For 18 crystals of space group R3m that contain sulfur, the table gives the band gap and Young's modulus that PBEsol calculations in GPAW yield.

| crystal | band gap (eV) | Young's modulus (GPa) |
|---|---|---|
| Li3NbTe3S | 1.436 | 11.6 |
| Li3NbTeS3 | 2.221 | 14.4 |
| ScCdPS | 1.751 | 33.7 |
| Na2Li2SeS | 2.595 | 35.7 |
| Mg2TeS | 1.399 | 38.7 |
| Cd2SeS | 0.601 | 46.0 |
| Sn4TeSeS6 | 0.166 | 58.4 |
| ZnHgS2 | 0.393 | 59.7 |
| Zn3CdSe3S | 1.104 | 66.9 |
| GeSnTeS | 0.177 | 73.1 |
| BeHgS2 | 0.850 | 75.1 |
| SnPbTeS | 0.372 | 75.4 |
| MgSnSeS | 0.358 | 80.8 |
| AlCdPS | 1.780 | 81.1 |
| Zn2SeS | 1.431 | 82.4 |
| Be3CdSe3S | 2.529 | 93.3 |
| Ga2CS | 0.799 | 136.8 |
| ZnSiCS | 0.808 | 210.1 |

The lowest Young's modulus belongs to Li3NbTe3S (11.6 GPa), the highest Young's modulus to ZnSiCS (210.1 GPa). The data give no clear link between the Young's modulus and the band gap. As a rule, PBEsol underestimates band gaps relative to measurement.